Using VASP with LAK, we calculated the Fermi velocity, volume per atom and maximum zone-centre phonon frequency without LO shift of 7 crystals with the rock-salt structure. Here are the numbers.

```
crystal  mean Fermi velocity (×10⁵ m/s)  volume per atom (Å³)  max. phonon at Γ, no LO shift (cm⁻¹)
LaTe                               6.59                35.940                                141.69
TiN                                7.19                 9.759                                532.09
YTe                                7.91                30.506                                162.35
NbC                                8.41                11.485                                492.47
NbN                                8.64                11.046                                375.20
HfN                               10.95                11.762                                488.20
BiTe                              11.74                36.413                                 76.27
```

The maximum zone-centre phonon frequency without LO shift and the volume per atom mostly move in opposite directions here. A crystal with a higher maximum zone-centre phonon frequency without LO shift usually has a smaller volume per atom. For NbC against NbN it works the other way: the higher maximum zone-centre phonon frequency without LO shift belongs to NbC (492.47 cm⁻¹ against 375.20 cm⁻¹), but the volume per atom of NbC is larger (11.485 Å³ against 11.046 Å³). For the volume per atom, the range runs from 9.759 Å³ for TiN up to 36.413 Å³ for BiTe. Among the 3 crystals that contain tellurium, the mean volume per atom comes to 34.286 Å³. The other crystals reach a mean of 11.013 Å³.